Computed density and mean nearest-neighbour distance of crystals that contain selenium

For 9 crystals that contain selenium, the table reports the density and mean nearest-neighbour distance. These are calculated values: SIESTA 5.4.2 was used with WC throughout.

```
crystal	density (g/cm³)	mean nearest-neighbour distance (Å)
InAgSe2 (R-3m)	7.131	2.81
VSe (Cmcm)	6.223	2.58
BaCu2Se2 (I4/mmm)	6.630	2.68
Hg3Pb3Se4S2 (P4mm)	8.856	2.81
Zn3Pb3Se4S2 (P4mm)	7.053	2.60
Hg4TeSe3 (Cmmm)	9.925	2.87
GeBi2Te2Se2 (I-4m2)	6.976	2.94
Mg3SeS2 (Cmcm)	3.167	2.62
ZnGeSeC (I2_12_12_1)	5.635	2.11
```

The mean nearest-neighbour distance ranges from 2.11 Å for ZnGeSeC to 2.94 Å for GeBi2Te2Se2. There is a tendency, with some exceptions, for the mean nearest-neighbour distance to be larger in crystals where the density is higher. Not every pair follows the trend. Hg3Pb3Se4S2, whose density is higher than that of GeBi2Te2Se2 (8.856 g/cm³ versus 6.976 g/cm³), has a mean nearest-neighbour distance of 2.81 Å, which is smaller than the 2.94 Å found for GeBi2Te2Se2.